## Computed minimum direct gap, electron affinity and ionisation energy for single layers

Calculations with PBEsol+D3(BJ), carried out in SIESTA, provide the minimum direct gap, electron affinity and ionisation energy of the 12 single layers listed in the table below.

```json
[
  {"crystal": "BSb", "minimum direct gap (eV)": 0.403, "electron affinity (eV)": 4.133, "ionisation energy (eV)": 4.537},
  {"crystal": "Hg3SiPb2Cl18", "minimum direct gap (eV)": 1.117, "electron affinity (eV)": 6.165, "ionisation energy (eV)": 7.282},
  {"crystal": "Bi3SbTe6", "minimum direct gap (eV)": 1.191, "electron affinity (eV)": 4.138, "ionisation energy (eV)": 5.170},
  {"crystal": "Zn3SiPb2Cl18", "minimum direct gap (eV)": 1.300, "electron affinity (eV)": 6.189, "ionisation energy (eV)": 7.489},
  {"crystal": "Bi2Te3", "minimum direct gap (eV)": 1.315, "electron affinity (eV)": 4.170, "ionisation energy (eV)": 5.330},
  {"crystal": "Bi2S3", "minimum direct gap (eV)": 1.460, "electron affinity (eV)": 5.120, "ionisation energy (eV)": 6.252},
  {"crystal": "InTe", "minimum direct gap (eV)": 1.955, "electron affinity (eV)": 3.639, "ionisation energy (eV)": 5.435},
  {"crystal": "ZnH2O2", "minimum direct gap (eV)": 2.780, "electron affinity (eV)": 1.155, "ionisation energy (eV)": 3.935},
  {"crystal": "MgH2O2", "minimum direct gap (eV)": 3.910, "electron affinity (eV)": 0.614, "ionisation energy (eV)": 4.524},
  {"crystal": "CaH2O2", "minimum direct gap (eV)": 4.234, "electron affinity (eV)": 0.629, "ionisation energy (eV)": 4.863},
  {"crystal": "BN", "minimum direct gap (eV)": 4.519, "electron affinity (eV)": 1.493, "ionisation energy (eV)": 6.012},
  {"crystal": "MgBr2", "minimum direct gap (eV)": 5.239, "electron affinity (eV)": 1.907, "ionisation energy (eV)": 7.145}
]
```

In most cases, a higher ionisation energy is accompanied by a larger electron affinity. MgBr2 departs from this tendency: its ionisation energy is higher than that of Bi2Te3 (7.145 eV against 5.330 eV), yet its electron affinity is smaller (1.907 eV against 4.170 eV).